Here we compare 7 films with (010) faces by their minimum direct gap and ionisation energy. The values are not measured but calculated, with PBE+rVV10L in VASP 6.6.1. All structures had first been relaxed with PBEsol, and the calculations were then done on them.

| crystal | crystal structure | film | minimum direct gap (eV) | ionisation energy (eV) |
|---|---|---|---|---|
| ZrHfO4(010) | Pc | 10.1 Å | 3.50 | 7.081 |
| Sc5Al5In10Sb4N16(010) | – | 8 Å, Sb at the surface | 0.91 | 5.333 |
| AlGa2As3(010) | Imm2 | 12.1 Å | 1.29 | 5.099 |
| ScAlIn2N4(010) | – | 8 Å, N at the surface | 1.17 | 4.899 |
| SnPb5Se6(010) | C2/m | 12.9 Å | 0.56 | 4.339 |
| Ge2Sb2Te5(010) | Cm | 6.0 Å | 0.53 | 4.318 |
| RbYCdAs2(010) | Cmc2_1 | 15.0 Å | 0.28 | 3.509 |

Looking down the column for minimum direct gap, we find the largest value for ZrHfO4(010) (3.50 eV) and the smallest for RbYCdAs2(010) (0.28 eV). By and large, ionisation energy and minimum direct gap rise together in this table, with a higher ionisation energy usually meaning a larger minimum direct gap. Not every pair fits, however. For Sc5Al5In10Sb4N16(010) and AlGa2As3(010) the ionisation energy is 5.333 eV and 5.099 eV, and the minimum direct gap is 0.91 eV and 1.29 eV, so the higher ionisation energy here goes with the smaller minimum direct gap.